The table below lists the bulk modulus and elastic constant C11 of 9 crystals of four elements. All values were calculated with PBEsol in the unnamed plane-wave code.

| crystal | structure | bulk modulus (GPa) | C11 (GPa) |
|---|---|---|---|
| ZrTi2NbN4 | P4mm | 291.69 | 504.9 |
| Al6Ni3PtRu2 | P4/mmm | 190.06 | 263.9 |
| TiAlNiRh | P4mm | 188.26 | 243.9 |
| AlB3As2P2 | R3m | 120.81 | 218.0 |
| ScInCu2O4 | P-3m1 | 141.86 | 196.9 |
| TiTaNbAl5 | P4/mmm | 132.33 | 195.3 |
| Si3Ge6SnPb2 | P31m | 57.63 | 98.7 |
| ZnCu2GeSe4 | I-4 | 69.77 | 94.5 |
| AlCu2AgTe4 | I-42m | 58.03 | 63.3 |

On the whole, the crystals with the higher elastic constant C11 are also those with the higher bulk modulus. AlB3As2P2 and ScInCu2O4 form an exception. The elastic constant C11 of AlB3As2P2 (218.0 GPa) is higher than that of ScInCu2O4 (196.9 GPa). Even so, the bulk modulus of AlB3As2P2 (120.81 GPa) is lower than that of ScInCu2O4 (141.86 GPa). The 3 crystals that contain titanium have a mean bulk modulus of 204.09 GPa. The others average 106.36 GPa. The bulk modulus ranges from 57.63 GPa for Si3Ge6SnPb2 to 291.69 GPa for ZrTi2NbN4.

Such calculations cannot establish that all of these crystals can be made. Some of them have only been described on paper.